**Table of Young's modulus and maximum zone-centre phonon frequency without LO shift for crystals of three elements**

Calculations with EAM in LAMMPS supply the Young's modulus and maximum zone-centre phonon frequency without LO shift of the 9 crystals of three elements shown below.

```
crystal,structure,Young's modulus (GPa),"max. phonon at Γ, no LO shift (cm⁻¹)"
Fe2CoNi,Cm,124.60,294.6
Cu2AgAu,I4/mmm,80.74,208.5
Fe5Co3Ni2,Cmmm,120.20,297.1
FeCo2Ni,P-6m2,152.59,307.9
CoNi2Cu,Pmm2,197.03,310.6
CoNi2Cu,R-3m,193.60,312.2
FeCo5Pt6,Cmmm,177.60,243.5
Fe2Ni3Au3,P-4m2,101.80,223.8
CoCu2Ag,P4/mmm,103.10,255.2
```

Taken as a whole, the table shows a higher maximum zone-centre phonon frequency without LO shift for crystals whose Young's modulus is higher. An exception is found in FeCo5Pt6 and Fe5Co3Ni2. The Young's modulus of FeCo5Pt6 is higher (177.60 GPa against 120.20 GPa), but its maximum zone-centre phonon frequency without LO shift, at 243.5 cm⁻¹, is lower than that of Fe5Co3Ni2, at 297.1 cm⁻¹. At the upper end of the range in maximum zone-centre phonon frequency without LO shift stands CoNi2Cu (R-3m), with 312.2 cm⁻¹. At the lower end stands Cu2AgAu, with 208.5 cm⁻¹.